Crystals of three elements: phonon-limited resistivity at 300 K and formation energy

For 8 crystals of three elements, the table gives the phonon-limited resistivity at 300 K and formation energy as calculated with r2SCAN in the unnamed plane-wave code.

```
crystal	resistivity from phonons at 300 K (μΩ cm)	formation energy (eV/atom)
Nb2Al3Ir (P6_3/mmc)	47.40	-0.71
AlGaIr2 (P4/mmm)	8.26	-0.73
TaWSi4 (P4/mmm)	14.80	-0.35
NiPdSi2 (Pmn2_1)	13.72	-0.44
NiPtSi2 (Pmn2_1)	15.91	-0.57
MgTaPt2 (P4/mmm)	9.59	-0.80
ZrNb5N6 (P-6m2)	29.48	-1.39
V3CN2 (Amm2)	26.27	-0.85
```

The phonon-limited resistivity at 300 K ranges from 8.26 μΩ cm for AlGaIr2 to 47.40 μΩ cm for Nb2Al3Ir. Knowing the formation energy of a crystal in this table tells us little about its phonon-limited resistivity at 300 K.